## Computed net spin moment per atom and band gap across crystals of space group R-3m

For 6 crystals of space group R-3m, we calculated the net spin moment per atom and band gap with PBEsol as implemented in the unnamed plane-wave code. Unlike the other columns, the mean atomic mass was not calculated but taken from the formula.

| crystal | mean atomic mass (u) | net moment per atom (μB) | band gap (eV) |
|---|---|---|---|
| NdSiO | 62.8 | 0.000 | 0.00 |
| GdSiO | 67.1 | 0.000 | 0.49 |
| NiO | 37.3 | 0.000 | 0.73 |
| CoAg | 83.4 | 0.861 | 0.00 |
| KDyTe2 | 114.2 | 1.231 | 0.00 |
| KGdTe2 | 112.9 | 1.750 | 0.71 |

For the 3 crystals that contain oxygen, the mean net spin moment per atom is 0.000 μB. The remaining crystals average 1.281 μB. In most cases, the crystals with the higher mean atomic mass also have the larger net spin moment per atom. The tendency does not hold for KDyTe2 and KGdTe2. Although KDyTe2 has a higher mean atomic mass, 114.2 u compared with 112.9 u, its net spin moment per atom of 1.231 μB is smaller than the 1.750 μB of KGdTe2.